# Table of minimum direct gap and ionisation energy for films with (001) faces

Calculated minimum direct gap and ionisation energy of 7 films with (001) faces (PW91, SIESTA). The structures used here were relaxed with PBE in advance.

| crystal | crystal structure | film | minimum direct gap (eV) | ionisation energy (eV) |
|---|---|---|---|---|
| ScN(001) | rock salt | 4.5 Å | 0.49 | 3.131 |
| Nb3N5(001) | Cmcm | 15.5 Å | 0.95 | 4.585 |
| ZnP2O6(001) | C2/c | 4.7 Å | 2.89 | 8.101 |
| LiAlO2(001) | P4_12_12 | 6.3 Å | 3.84 | 6.423 |
| ZnWO4(001) | P2/c | 5.0 Å | 3.81 | 7.679 |
| Ta3N5(001) | Cmcm | 20.7 Å | 1.35 | 4.706 |
| AgReO4(001) | I4_1/a | 8.7 Å | 2.53 | 7.467 |

At 8.101 eV, the ionisation energy of ZnP2O6(001) is the highest ionisation energy in the table. At 3.131 eV, that of ScN(001) is the lowest ionisation energy. Where the minimum direct gap is larger, the ionisation energy is mostly higher as well. Compared with ZnP2O6(001), LiAlO2(001) has the larger minimum direct gap (3.84 eV against 2.89 eV), yet its ionisation energy of 6.423 eV is lower than the 8.101 eV of ZnP2O6(001). For the 4 crystals that contain oxygen, the ionisation energy averages 7.418 eV. The remaining crystals average 4.141 eV.